Calculated density, minimum optical phonon frequency, maximum zone-centre phonon frequency without LO shift and band gap of crystals that contain strontium

Below are the density, minimum optical phonon frequency, maximum zone-centre phonon frequency without LO shift and band gap of 13 crystals that contain strontium. All values were calculated with PBEsol in the unnamed plane-wave code.

```
crystal	density (g/cm³)	min. optical phonon at Γ (cm⁻¹)	max. phonon at Γ, no LO shift (cm⁻¹)	band gap (eV)
SrO2 (Cmcm)	3.89	105.17	898.5	2.57
Sr2MgB2O6 (C2/m)	4.28	104.75	1260.6	4.69
Sr2ZnPt (R3m)	5.66	76.39	193.9	0.00
SrGa2Ag3 (P6/mmm)	7.53	60.15	191.0	0.00
KSrTi2O6 (P4/mmm)	4.45	52.78	729.8	0.00
SrHfO3 (P4/mbm)	7.70	38.07	783.4	3.67
SrSn3 (Cu3Au type)	6.74	-32.88	151.7	0.00
Sr2ScNbO6 (Pmm2)	5.15	-106.76	782.2	1.50
SrHfTi2O6 (P4/mmm)	6.71	-139.73	846.7	0.00
BaSrZr2O6 (R3m)	5.81	-142.45	819.1	3.30
Sr6SeCN2 (P4/mmm)	4.34	-178.51	450.9	0.00
BaSrHfTiO6 (Pmmm)	6.93	-263.46	789.3	2.40
SrSc2ZrO6 (P4/mmm)	4.88	-294.17	813.5	1.40
```

The maximum zone-centre phonon frequency without LO shift of SrHfO3 (783.4 cm⁻¹) was close to that of Sr2ScNbO6 (782.2 cm⁻¹), yet their band gap differed clearly, 3.67 eV against 1.50 eV. As a tendency, crystals with a higher maximum zone-centre phonon frequency without LO shift also showed a larger band gap. SrHfTi2O6 and Sr2ScNbO6 went against this. SrHfTi2O6 had the higher maximum zone-centre phonon frequency without LO shift, 846.7 cm⁻¹ against 782.2 cm⁻¹, but its band gap, 0.00 eV, was smaller than the 1.50 eV of Sr2ScNbO6. Across the table, the 9 crystals that contain oxygen had a mean band gap of 2.17 eV, and the others one of 0.00 eV. Band gaps calculated with PBEsol are usually smaller than measured ones. In the phonon table, negative frequencies stood for imaginary ones, which meant that the structure was not stable in this form.